## Poisson's ratio, volume per atom, electronic permittivity and Debye temperature across crystals that contain bromine

Here you will find 17 crystals that contain bromine, each with its Poisson's ratio, volume per atom, electronic permittivity and Debye temperature as calculated in VASP at the PBEsol level.

| crystal | structure | Poisson's ratio | volume per atom (Å³) | electronic relative permittivity | elastic Debye temperature (K) |
|---|---|---|---|---|---|
| KBr | CsCl type | 0.277 | 30.5 | 2.97 | 183.38 |
| Li6IBrCl4 | Cmmm | 0.243 | 18.7 | 3.35 | 314.92 |
| CsLi3Br4 | Pm-3m | 0.294 | 31.1 | 3.05 | 177.73 |
| CsRb3I2Br2 | I4mm | 0.273 | 38.8 | 3.24 | 133.17 |
| Sr2H2BrCl | P4mm | 0.259 | 19.9 | 3.90 | 289.15 |
| Rb3NaBr4 | Pm-3m | 0.287 | 37.4 | 2.65 | 149.41 |
| CsBr | rock salt | 0.303 | 46.7 | 2.65 | 113.20 |
| RbInBr4 | P2_1/c | 0.318 | 34.2 | 3.79 | 129.74 |
| RbAg3Br4 | Pm-3m | 0.370 | 26.5 | 5.33 | 150.03 |
| RbBr | CsCl type | 0.259 | 33.8 | 3.00 | 159.57 |
| Cs2NaYBr6 | Fm-3m | 0.276 | 35.4 | 3.18 | 153.12 |
| Cs3KBr4 | Pm-3m | 0.299 | 44.5 | 2.63 | 122.13 |
| Ca2AsBr | R-3m | 0.248 | 27.4 | 6.28 | 267.48 |
| LiBr | zinc blende | 0.367 | 24.5 | 2.85 | 166.36 |
| TlBr | CsCl type | 0.320 | 30.0 | 6.65 | 127.09 |
| Rb4Br3F | Pm-3m | 0.281 | 37.1 | 2.44 | 150.85 |
| Li4H8Br3ClO4 | Pm | 0.258 | 11.9 | 2.99 | 357.93 |

Of all the crystals listed, RbAg3Br4 comes out with the highest Poisson's ratio (0.370), while Li6IBrCl4 has the lowest (0.243). The Debye temperature mostly falls as the Poisson's ratio rises.

LiBr does not fit this tendency. Its Poisson's ratio is higher than that of CsRb3I2Br2 (0.367 against 0.273), yet its Debye temperature is higher (166.36 K against 133.17 K). RbBr and Li4H8Br3ClO4 have nearly the same Poisson's ratio (0.259 and 0.258) but clearly different Debye temperatures (159.57 K and 357.93 K). Averaged over the 3 crystals that contain chlorine, the Poisson's ratio is 0.253. For the rest it is 0.298.